## Computed net spin moment per atom, density, volume per atom and formation energy in crystals that contain silver

This table gives calculated values of the net spin moment per atom, density, volume per atom and formation energy for 9 crystals that contain silver. The calculations used PBE as implemented in GPAW.

\begin{tabular}{lrrrrr}
\hline
crystal & structure & net moment per atom (μB) & density (g/cm³) & volume per atom (Å³) & formation energy (eV/atom) \\
\hline
Co2CuAg & P3m1 & 0.845 & 9.20 & 13.06 & 0.21 \\
Co5CuAg6 & P3m1 & 0.745 & 9.51 & 14.63 & 0.26 \\
Co5Ag6Au & P3m1 & 0.750 & 10.39 & 15.17 & 0.25 \\
AlCoAg2 & Heusler & 0.351 & 8.23 & 15.21 & 0.17 \\
CoAgRu2 & P6/mmm & 1.185 & 9.01 & 16.99 & 1.12 \\
Rb2TiAgF6 & Fm-3m & 0.099 & 4.16 & 17.59 & -2.65 \\
VAg3 & Cu3Au type & 0.879 & 8.84 & 17.60 & 0.33 \\
Mn2GaAg4Sn & R-3m & 1.023 & 8.59 & 17.64 & 0.14 \\
Mn2In8CuAg & P422 & 0.004 & 7.80 & 21.30 & 0.05 \\
\hline
\end{tabular}

Crystals with a larger net spin moment per atom tend to have a higher formation energy as well. The trend does not hold everywhere. Compared with Co5CuAg6, Mn2GaAg4Sn has a larger net spin moment per atom (1.023 μB against 0.745 μB), but its formation energy is lower (0.14 eV/atom against 0.26 eV/atom). Not all of these crystals have necessarily been made. Such calculations cannot tell which can be, and some exist only on paper.